The table below lists distance to the site's neighbours and change in volume per atom for 11 point defects in crystals that contain tin. All values were calculated with GFN1-xTB in tblite.

```
crystal    crystal structure                                            defect  mean distance to neighbours (Å)  change in volume (%)
SiSn                     R3m                                            20% Ga                             2.62                   1.0
Si4Sn                   C2/m                        Bi-doped, cell of 30 atoms                             2.70                   0.6
Si4Ge3Sn5               P3m1                        Sb-doped, cell of 36 atoms                             2.75                   0.5
GeSn             zinc blende                                           6.25% P                             2.60                  −0.1
Si4Ge3Sn                Pmm2  6.25% P, +4.5% biaxial strain in the (010) plane                             2.55                  −0.6
SiGeSn2                  R3m                        Ga-doped, cell of 28 atoms                             2.47                  −0.8
Ge3Sn                   P3m1                                            25% In                             2.68                  −1.3
Ge5Sn3                    Pm                                          16.7% Ga                             2.52                  −1.4
Sn                   diamond                         P-doped, cell of 32 atoms                             2.61                  −1.6
Si7Sn                  P-43m                         B-doped, cell of 32 atoms                             2.12                  −3.0
Si3Ge4Sn                  Cm                                           16.7% B                             2.22                  −5.2
```

- SiSn with 20% Ga has the largest change in volume per atom in the table, at 1.0 %. Si3Ge4Sn with 16.7% B has the smallest, at −5.2 %.
- Crystals with a larger distance to the site's neighbours mostly have a larger change in volume per atom as well.
- Ge3Sn with 25% In and GeSn with 6.25% P go against this. Ge3Sn with 25% In has the larger distance to the site's neighbours (2.68 Å against 2.60 Å), yet its change in volume per atom is smaller: −1.3 % against −0.1 %.
- Compare also P-doped Sn with Ga-doped SiGeSn2. The distance to the site's neighbours is larger for P-doped Sn (2.61 Å) than for Ga-doped SiGeSn2 (2.47 Å). The change in volume per atom does not follow. It is smaller for P-doped Sn (−1.6 %) than for Ga-doped SiGeSn2 (−0.8 %).
- Compare SiSn with 20% Ga and P-doped Sn. Distance to the site's neighbours: 2.62 Å and 2.61 Å, almost equal. Change in volume per atom: 1.0 % and −1.6 %, clearly apart.